We calculate the minimum direct gaps of 7 crystals that contain zinc. We use HSE06 and run the calculations in the unnamed code. The table below shows the results. r2SCAN provides the relaxed structures. The calculations here start from them. The mean atomic mass is not a calculated result. It follows from the formula alone.

```
crystal        structure  minimum direct gap (eV)  mean atomic mass (u)
Zn2Cd2Te3Se         P3m1                      1.1                102.17
ZnCd5Se6            P3m1                      1.5                 91.77
Zn2CdTe2S             Cm                      1.6                 88.40
ZnCdSe2           Pmn2_1                      1.8                 83.93
ZnTe         zinc blende                      2.2                 96.49
ZnO               P6_3mc                      2.4                 40.69
ZnSe            P4_2/mnm                      2.5                 72.18
```

As a rule, a higher mean atomic mass comes with a smaller minimum direct gap. The rule is a tendency, not a law. An exception is ZnTe against Zn2CdTe2S. Its mean atomic mass is higher (96.49 u against 88.40 u), yet its minimum direct gap is larger (2.2 eV against 1.6 eV). The mean minimum direct gap is 1.5 eV for the 4 crystals that contain cadmium and 2.4 eV for all others. ZnSe has the largest minimum direct gap in the table, at 2.5 eV. Zn2Cd2Te3Se has the smallest, at 1.1 eV.